**Band gaps across a set of crystals that contain arsenic**

For 10 crystals that contain arsenic the table gives band gaps. The numbers were calculated with PBEsol, run in Quantum ESPRESSO 7.5. The atoms sit where a prior PBE relaxation put them. The mean atomic mass is not a calculated result. It follows directly from the formula. The band gaps here come from PBEsol, which usually puts them below the measured values.

```
crystal      structure  band gap (eV)  mean atomic mass (u)
NbAsO5          P4/nmm          3.161                 35.40
MgSiAs2         Pna2_1          1.313                 50.56
CaZn2As2         P-3m1          0.317                 64.14
Ga8As7P             Pm          0.231                 69.58
AlInAs2            R3m          0.283                 72.91
GaIn2As2N         P3m1          0.000                 77.20
AlGaIn4As5P         Cm          0.000                 80.13
TaNbMo2As4          Pm          0.000                 95.68
Sb3As             R-3m          0.000                110.05
Hf3CoRu2As3       Amm2          0.000                113.48
```

Crystals with a larger band gap tend to have a lower mean atomic mass, though not in every case. The trend fails for AlInAs2 and Ga8As7P. AlInAs2 leads in band gap, 0.283 eV to 0.231 eV, and yet its mean atomic mass of 72.91 u is higher than the 69.58 u of Ga8As7P.